We calculated the Poisson's ratio, volume per atom and shear modulus of 8 crystals that contain calcium with PBE+D3(BJ), using the unnamed code. The table shows the results.

| crystal | structure | Poisson's ratio | volume per atom (Å³) | shear modulus (GPa) |
|---|---|---|---|---|
| CaCdBr4 | P2/m | 0.2843 | 30.430 | 8.43 |
| CaCl2 | CdI2 type | 0.2679 | 27.526 | 9.33 |
| CaPb3I8 | P-3m1 | 0.2805 | 41.308 | 7.07 |
| Ca3MgCl8 | C2/m | 0.2656 | 26.177 | 10.00 |
| CaMg3Cl8 | C2/m | 0.2619 | 23.541 | 11.42 |
| CaCdCl4 | P2/m | 0.2851 | 26.281 | 9.05 |
| CaCdI4 | P2/m | 0.2778 | 37.345 | 8.00 |
| CaAsTe3 | R-3 | 0.2080 | 32.648 | 11.17 |

Crystals with a higher shear modulus mostly have a smaller volume per atom. CaAsTe3 goes against this tendency: its shear modulus is higher than that of CaCdCl4 (11.17 GPa against 9.05 GPa), yet its volume per atom is larger (32.648 Å³ against 26.281 Å³). The volume per atom of CaPb3I8, 41.308 Å³, is the largest value in the table, and that of CaMg3Cl8, 23.541 Å³, is the smallest.